## Results for point defects in crystals that contain hafnium: defect formation energy, maximum shift of a host atom and outward shift of the neighbours

The table lists defect formation energy, maximum shift of a host atom and outward shift of the neighbours for 9 point defects in crystals that contain hafnium, calculated with PET-MAD-S 1.6 in UPET 0.3.1.

```
crystal    crystal structure                                                     defect  defect formation energy (eV)  max. shift of a host atom (Å)  mean outward shift of neighbours (Å)
Zr2HfTiN4               Pmm2                        Zr-on-Ti antisite, cell of 32 atoms                         -0.41                          0.043                                  0.04
Hf3NbC4                 R-3m          Nb-on-Hf antisite (site 1 of 2), cell of 32 atoms                          0.78                          0.032                                 -0.03
HfTaNbC3                Imm2                  C vacancy (site 3 of 3), cell of 29 atoms                          0.99                          0.129                                  0.08
Hf8N5                  P-4m2                 Hf vacancy (site 4 of 4), cell of 25 atoms                          1.10                          0.075                                  0.06
HfTiSi4                 Amm2          Ti-on-Si antisite (site 4 of 4), cell of 30 atoms                          1.16                          0.138                                  0.06
Hf4CN3                  Cmmm            C-on-N antisite (site 2 of 2), cell of 32 atoms                          1.29                          0.025                                 -0.02
Hf3Nb2C5                R-3m                  C vacancy (site 2 of 3), cell of 29 atoms                          1.46                          0.097                                  0.10
ZrHfTiN3                I4mm  N vacancy (next to 4 Hf, 1 Ti and 1 Zr), cell of 29 atoms                          3.38                          0.035                                  0.00
HfSnS4                  Imma                               Sn vacancy, cell of 23 atoms                          4.58                          0.838                                  0.34
```

Of all entries, the Sn vacancy in HfSnS4 shows the largest maximum shift of a host atom (0.838 Å) and the C-on-N antisite in Hf4CN3 the smallest (0.025 Å). A larger maximum shift of a host atom mostly goes with a larger outward shift of the neighbours in this table. The Ti-on-Si antisite in HfTiSi4 and the C vacancy in Hf3Nb2C5 do not follow this tendency. The Ti-on-Si antisite in HfTiSi4 has the larger maximum shift of a host atom (0.138 Å against 0.097 Å), but its outward shift of the neighbours is smaller (0.06 Å against 0.10 Å). Conditions: neutral defects, energies relative to the pure elements as the source and sink of atoms.